**Results for crystals that contain nickel: c-axis Drude plasma energy and minimum optical phonon frequency**

This table holds c-axis Drude plasma energy and minimum optical phonon frequency for 11 crystals that contain nickel. The values come from PBE calculations run in VASP.

| crystal | structure | c-axis Drude plasma energy (eV) | min. optical phonon at Γ (cm⁻¹) |
|---|---|---|---|
| NiRu | P4/mmm | 6.9 | 175 |
| NiCu3 | I4/mmm | 6.2 | 174 |
| TiAlCoNi | P4mm | 3.7 | 165 |
| ZnNiCu2 | P4/mmm | 4.3 | 158 |
| Al3NiCu | P3m1 | 4.9 | 157 |
| Al3NiRu | I4mm | 2.5 | 148 |
| NiSb | NiAs type | 5.9 | 123 |
| NiAg3 | I4/mmm | 5.5 | 108 |
| NiS | NiAs type | 5.5 | 86 |
| Al5Ni | P4/mmm | 6.2 | 70 |
| NiPd | NiAs type | 5.4 | 70 |

The c-axis Drude plasma energy ranges from 2.5 eV for Al3NiRu up to 6.9 eV for NiRu. For these crystals, the c-axis Drude plasma energy and the minimum optical phonon frequency show no evident connection. A mean c-axis Drude plasma energy of 4.3 eV holds for the 4 crystals that contain aluminium, compared with 5.7 eV for the others.